**Calculated maximum shift of a host atom, defect formation energy and outward shift of the neighbours of point defects in crystals that contain niobium**

Table 1 lists the maximum shift of a host atom, defect formation energy and outward shift of the neighbours of 10 point defects in crystals that contain niobium, calculated at the PET-OMAD-S level with UPET 0.3.1.

```
crystal     crystal structure                                                     defect  max. shift of a host atom (Å)  defect formation energy (eV)  mean outward shift of neighbours (Å)
TaNbCN                    R3m                        Ta-on-Nb antisite, cell of 28 atoms                           0.03                          0.03                                   0.0
BaSrZrNbO6              F-43m                               Ba vacancy, cell of 39 atoms                           0.08                          2.23                                   0.1
NbW2                   I4/mmm                         W-on-Nb antisite, cell of 27 atoms                           0.02                         -0.04                                   0.0
NbW2Si6                  C222                         W-on-Nb antisite, cell of 36 atoms                           0.02                          0.78                                   0.0
NbWMoSi6                 I4mm  Si vacancy (next to 4 Mo, 5 Si and 1 W), cell of 35 atoms                           0.16                          2.72                                   0.0
Nb2PdS6                     –           S vacancy (site 2 of 3), sheet, cell of 26 atoms                           0.26                          2.06                                   0.0
NbP                    I4_1md                               Nb vacancy, cell of 35 atoms                           0.06                          1.69                                   0.0
TiNbAl6                  Cmmm                               Nb vacancy, cell of 31 atoms                           0.13                          2.53                                   0.0
TaNb3N4                  Pmm2                 Nb vacancy (site 1 of 3), cell of 31 atoms                           0.08                          1.47                                   0.1
NbReSi4                  C2/m                               Nb vacancy, cell of 35 atoms                           0.08                          3.76                                  -0.1
```

With few exceptions, the maximum shift of a host atom is larger where the defect formation energy is higher. One departure from this trend involves the Nb vacancy in NbReSi4 and the S vacancy in Nb2PdS6: although the defect formation energy of the Nb vacancy in NbReSi4 is higher (3.76 eV versus 2.06 eV), its maximum shift of a host atom, 0.08 Å, is smaller than that of the S vacancy in Nb2PdS6, 0.26 Å.